## Point defects in crystals that contain titanium: change in volume per atom and distance to the site's neighbours

The 7 point defects in crystals that contain titanium in the table below were treated with SevenNet-0 in SevenNet, and their calculated change in volume per atom and distance to the site's neighbours are listed.

\begin{tabular}{lrrrr}
\hline
crystal & crystal structure & defect & change in volume (\%) & mean distance to neighbours (Å) \\
\hline
Ba2TiRuO6 & P4/mmm & Bi-doped, cell of 40 atoms & 4.8 & 2.2421 \\
TiNbC2 & R-3m & 25\% B & 2.5 & 2.2791 \\
HfTi3N4 & Cmmm & 8.33\% Zr, +1\% biaxial strain in the (001) plane & 1.2 & 2.2018 \\
TiSiC2 & P6\_3mc & Hf-doped, cell of 32 atoms & 1.0 & 2.1206 \\
Ti4NbC2N3 & R3m & 16.7\% O & 0.2 & 2.1866 \\
Hf4Ti3N7 & R-3m & 3.57\% O & -0.1 & 2.2369 \\
MgTiB4 & P6/mmm & 2.78\% C & -0.4 & 1.6824 \\
\hline
\end{tabular}

- Values of the distance to the site's neighbours range from 1.6824 Å for MgTiB4 with 2.78% C to 2.2791 Å for TiNbC2 with 25% B.
- Crystals with a larger distance to the site's neighbours generally have a larger change in volume per atom as well.
- The comparison of Hf4Ti3N7 with 3.57% O with Hf-doped TiSiC2 runs counter to this trend. Although Hf4Ti3N7 with 3.57% O has the larger distance to the site's neighbours of the two (2.2369 Å against 2.1206 Å), its change in volume per atom is smaller (−0.1 % against 1.0 %).
- The distance to the site's neighbours of Bi-doped Ba2TiRuO6 (2.2421 Å) is close to that of Hf4Ti3N7 with 3.57% O (2.2369 Å), whereas their changes in volume per atom differ appreciably (4.8 % and −0.1 %).